Crystals that contain germanium: volume per atom and density

The table lists volume per atom and density for 15 crystals that contain germanium, calculated with PET-MAD-S 1.6 in UPET. The mean atomic mass follows directly from the formula of each crystal and is not a result of the calculations.

```
crystal            volume per atom (Å³)  mean atomic mass (u)  density (g/cm³)
Mg4SiGeO8 (P3m1)                  10.69                    23             3.62
Si3Ge4Sn (Pm)                     23.20                    62             4.42
Ge2BiSb3S8 (C222)                 23.68                    70             4.89
ScVSiGe (Pmc2_1)                  15.87                    49             5.14
SiGe3Sn4 (P3m1)                   28.75                    90             5.20
GeSnTeS (Cm)                      27.72                    88             5.26
GeBiSbS4 (I-4m2)                  23.92                    76             5.27
Ge4Se3S (P4/mmm)                  21.82                    70             5.32
MgCdSiGeO6 (R3)                   10.03                    33             5.52
Cu2GeSe3 (Imm2)                   21.62                    73             5.59
Zr2TiGeO8 (I-4)                   10.60                    36             5.62
WGeTe8 (P422)                     32.54                   128             6.52
Ta2GeSn (P-6m2)                   27.30                   138             8.41
Ni6Ge2P (P-62m)                   11.52                    59             8.46
TaSiGe (I4mm)                     15.12                    94            10.31
```

The largest volume per atom in the table belongs to WGeTe8 (32.54 Å³), the smallest volume per atom to MgCdSiGeO6 (10.03 Å³). A higher mean atomic mass mostly goes with a larger volume per atom in this set. The tendency does not hold in every case. Compare TaSiGe and Ge2BiSb3S8: the former has the higher mean atomic mass (94 u against 70 u), but its volume per atom is smaller (15.12 Å³ against 23.68 Å³). Averaged over the 3 crystals that contain oxygen, the volume per atom is 10.44 Å³. Over the others it is 22.75 Å³.